Band gap, elastic constant C44, Poisson's ratio and elastic constant C12 in a set of crystals that contain cadmium

What follows is a table of 10 crystals that contain cadmium with their band gap, elastic constant C44, Poisson's ratio and elastic constant C12. None of the values is measured. All were calculated at the HSE06 level using the unnamed plane-wave code.

```
crystal       structure  band gap (eV)  C44 (GPa)  Poisson's ratio  C12 (GPa)
CdRe3Ge2         P6/mmm            0.0      59.49           0.3039      158.4
CdS           rock salt            1.2      37.05           0.2982       55.1
CdPbSe2          P4/mmm            0.0      20.00           0.2850       51.1
Y3CdN             Pm-3m            0.0      72.61           0.1908       46.2
Cd2Si      antifluorite            0.0      25.74           0.3213       44.8
Al2CdTe4          P-42m            2.2      20.17           0.2739       33.7
CdTe                R3m            1.5      12.45           0.3357       31.6
Mg2Cd3Se5         I-4m2            2.2      24.19           0.3477       29.2
MgCdSe2           P-4m2            2.4      24.25           0.3468       28.9
Mg2Cd3Te5         I-4m2            2.1      19.59           0.3355       21.9
```

Among the crystals, 3 contain magnesium. Their mean band gap is 2.2 eV, whereas that of the others is 0.7 eV. As a rule, though not a strict one, the crystals with a larger band gap are those with a lower elastic constant C12. CdS does not fit this tendency: its band gap is larger than that of Cd2Si (1.2 eV against 0.0 eV), yet its elastic constant C12 is higher (55.1 GPa against 44.8 GPa).